The table lists the defect formation energy and outward shift of the neighbours of 10 nitrogen vacancies in crystals that contain nitrogen, as calculated with PET-MAD-S 1.6 in UPET.

| crystal | crystal structure | defect | defect formation energy (eV) | mean outward shift of neighbours (Å) |
|---|---|---|---|---|
| ZrTiN | Cmmm | N vacancy (next to 4 Ti and 2 Zr), cell of 23 atoms | 4.7 | 0.06 |
| ScAl2InN4 | R3m | N vacancy (next to 3 Al and 3 Sc), cell of 31 atoms | 4.5 | 0.01 |
| Sc6InN7 | C2/m | N vacancy (site 4 of 4), cell of 41 atoms | 4.5 | 0.10 |
| Hf4BN3 | Pm-3m | N vacancy, cell of 31 atoms | 3.8 | 0.05 |
| HfTi2N3 | Immm | N vacancy (site 1 of 2), cell of 29 atoms | 2.9 | 0.02 |
| TiNbCN | I-4m2 | N vacancy (next to 2 Nb and 4 Ti), cell of 31 atoms | 2.4 | 0.05 |
| SiGe5N8 | R-3m | N vacancy (next to 3 Ge and 1 Si), cell of 27 atoms | 2.3 | 0.05 |
| GaInN2 | P3m1 | N vacancy (next to 3 Ga and 1 In), cell of 35 atoms | 2.1 | 0.00 |
| WMo3N4 | P-6m2 | N vacancy (next to 6 Mo), cell of 31 atoms | 1.5 | -0.07 |
| VW2N3 | Amm2 | N vacancy (next to 6 W), cell of 29 atoms | 0.7 | -0.01 |

A tendency is seen for the defect formation energy to rise with the outward shift of the neighbours: a larger outward shift of the neighbours mostly goes with a higher defect formation energy. An exception is found in the N vacancy in TiNbCN and the N vacancy in ScAl2InN4: the outward shift of the neighbours of the N vacancy in TiNbCN is larger (0.05 Å against 0.01 Å), yet its defect formation energy is lower (2.4 eV against 4.5 eV). A deviation of the same kind is observed for the N vacancy in SiGe5N8 relative to the N vacancy in HfTi2N3. The outward shift of the neighbours of the N vacancy in SiGe5N8 is larger, at 0.05 Å against 0.02 Å, but a lower defect formation energy is obtained for it (2.3 eV against 2.9 eV). The largest outward shift of the neighbours in the table is found for the N vacancy in Sc6InN7 (0.10 Å), the smallest for the N vacancy in WMo3N4 (-0.07 Å).

Neutral defects are considered throughout, with energies referred to the pure elements as the source and sink of the exchanged atoms.